# Formation energy and density of states near the Fermi level of crystals of space group P-4m2 that contain carbon

We have now calculated the formation energy and density of states near the Fermi level for 16 crystals of space group P-4m2 that contain carbon, using PBEsol in VASP 6.6.1, and the results are collected in the table. Unlike the other columns, the mean atomic mass comes straight from the formula rather than from the calculations.

| crystal | mean atomic mass (u) | formation energy (eV/atom) | DOS within 0.2 eV of the Fermi level (states/eV per atom) |
|---|---|---|---|
| Fe3Co3Pb2C2 | 78.28 | 0.189 | 0.901 |
| Ca3Hf3Cd2C2 | 90.45 | -0.077 | 0.864 |
| ScGaCuC2 | 40.45 | 0.601 | 0.815 |
| La3Sc3Hg2C2 | 97.68 | -0.355 | 0.781 |
| MoSiC2 | 37.01 | 0.415 | 0.667 |
| Ba3Zr3Sn2C2 | 94.71 | -0.002 | 0.631 |
| Mo2GeC | 69.14 | 0.529 | 0.603 |
| Sr3Zr3Sn2C2 | 79.80 | -0.210 | 0.562 |
| Ca3Hf3Ge2C2 | 82.50 | -0.292 | 0.475 |
| Sn3C | 92.04 | 0.601 | 0.358 |
| TiTaC2 | 63.21 | -0.144 | 0.355 |
| ZrTaC2 | 74.05 | -0.173 | 0.352 |
| NbSi3C4 | 28.15 | 0.010 | 0.342 |
| HfTaC2 | 95.87 | -0.211 | 0.328 |
| GePb4C3 | 117.18 | 1.253 | 0.181 |
| SiSn2C | 69.38 | 0.661 | 0.117 |

We see no clear relation between the formation energy and the density of states near the Fermi level in this table. Fe3Co3Pb2C2 comes out on top for density of states near the Fermi level with 0.901 states/eV per atom, while SiSn2C sits at the bottom with 0.117 states/eV per atom.